For 9 crystals that contain oxygen, the table gives the minimum direct gaps as PBEsol calculations in GPAW 26.7.0 yield them. A prior relaxation with PBE supplies the crystal structures for these calculations. The calculations play no part in the mean atomic mass, which the formula already gives.

```
crystal     structure  minimum direct gap (eV)  mean atomic mass (u)
NaCuO2           C2/m                    0.824                 29.63
KTi2BiO6       P4/mmm                    2.155                 43.98
Cd2B2O5           P-1                    2.352                 36.27
SrHfTiPbO6       Pmmm                    2.380                 61.72
ScGa2InO6          R3                    2.560                 39.52
Sc2ZnO4        spinel                    2.897                 31.33
YGaH2O4            Pm                    3.162                 28.08
YAsO4        I4_1/amd                    3.647                 37.97
LaScTa2O8          P2                    3.975                 56.15
```

NaCuO2 has the smallest minimum direct gap of the set and LaScTa2O8 the largest, with 0.824 eV and 3.975 eV. The mean atomic mass varies from crystal to crystal without any evident link to the minimum direct gap.